# A computational survey of maximum gap near the Fermi level and maximum atomic spin moment in point defects in crystals that contain oxygen

Using the unnamed code at the r2SCAN level, I obtained the maximum gap near the Fermi level and maximum atomic spin moment for 9 point defects in crystals that contain oxygen, as tabulated below. The structures used here had been relaxed beforehand with PBEsol, a different method.

| crystal | crystal structure | defect | max. gap near the Fermi level (eV) | max. spin moment of an atom (μB) |
|---|---|---|---|---|
| Gd2O3 | P-3m1 | O vacancy (6-fold site), cell of 29 atoms | 2.5 | 6.8 |
| Cr2O3 | R-3c | Cr vacancy, cell of 39 atoms | 1.6 | 2.3 |
| MgZn4O5 | C2/m | Ni-doped, cell of 30 atoms | 2.0 | 1.6 |
| Hf2TiVO8 | Pm | Cl-doped, cell of 24 atoms | 2.4 | 1.2 |
| ZrTiPb2O6 | Pmm2 | Ti-on-Pb antisite, cell of 30 atoms | 2.1 | 0.8 |
| K2TaSbO6 | Fm-3m | far pair of N dopants, cell of 40 atoms | 1.5 | 0.6 |
| CdSO4 | Pmn2_1 | P-doped, cell of 24 atoms | 1.8 | 0.3 |
| TiO2 | Pbcn | P-doped, cell of 24 atoms | 1.1 | 0.3 |
| PbTiO3 | P4mm | In-doped, cell of 30 atoms | 1.0 | 0.2 |

As a rule, though not without exceptions, the crystals with a larger maximum atomic spin moment are also those whose maximum gap near the Fermi level is larger. An exception is found for the Cr vacancy in Cr2O3 and the Ti-on-Pb antisite in ZrTiPb2O6: the maximum atomic spin moment of the Cr vacancy in Cr2O3 is larger (2.3 μB against 0.8 μB), yet its maximum gap near the Fermi level is smaller (1.6 eV against 2.1 eV). At the upper end of the maximum gap near the Fermi level values lies the O vacancy in Gd2O3 with 2.5 eV. At the lower end lies In-doped PbTiO3 with 1.0 eV.